### Crystals of space group P-4m2 and their calculated band gap, elastic constant C44, Poisson's ratio and formation energy

For 15 crystals of space group P-4m2, I computed the band gap, elastic constant C44, Poisson's ratio and formation energy with SIESTA 5.4.2 at the LDA level, and the results are collected in the following table.

| crystal | band gap (eV) | C44 (GPa) | Poisson's ratio | formation energy (eV/atom) |
|---|---|---|---|---|
| CdCuO2 | 0.00 | 19.36 | 0.3911 | -0.9790 |
| CdCoO2 | 0.00 | 9.16 | 0.4565 | -0.9396 |
| Al2SbAs | 0.70 | 45.10 | 0.2689 | -0.2968 |
| LiAgGeN2 | 0.00 | 38.37 | 0.2974 | -0.1042 |
| In2BiAs | 0.00 | 22.98 | 0.3262 | -0.0531 |
| In2BiSb | 0.00 | 22.93 | 0.3174 | -0.0214 |
| Pt2NCl | 0.00 | 2.24 | 0.4507 | -0.0125 |
| In2BiP | 0.00 | 23.12 | 0.3287 | -0.0041 |
| LiAgSnN2 | 0.00 | 28.98 | 0.3129 | 0.0145 |
| FeCoTe2 | 0.00 | 21.86 | 0.2579 | 0.0747 |
| Ge3Pb | 0.00 | 37.20 | 0.2755 | 0.1911 |
| GeSnPb2 | 0.00 | 22.05 | 0.3198 | 0.2437 |
| LiAgPbN2 | 0.00 | 30.29 | 0.3342 | 0.3441 |
| Ge3C | 0.00 | 84.78 | 0.2260 | 0.5639 |
| GePbC2 | 0.74 | 117.00 | 0.2117 | 1.1029 |

Of the crystals in the table, GePbC2 has the highest elastic constant C44 (117.00 GPa) and Pt2NCl the lowest (2.24 GPa). Where one crystal has a higher Poisson's ratio than another, its elastic constant C44 is in most cases lower. The tendency does not hold for LiAgPbN2 and FeCoTe2. The Poisson's ratio is 0.3342 for LiAgPbN2 and 0.2579 for FeCoTe2, so it is higher for LiAgPbN2, whereas the elastic constant C44 of LiAgPbN2 (30.29 GPa) is higher than that of FeCoTe2 (21.86 GPa). Crystals that contain germanium, of which there are 5, average 59.88 GPa in elastic constant C44, while the others average 22.60 GPa. Each step down the group in In2BiP 23.12 GPa, In2BiAs 22.98 GPa, In2BiSb 22.93 GPa brings a decrease in elastic constant C44. Not all of these crystals are necessarily possible to make, and calculations of this kind do not settle the question. Some exist only on paper.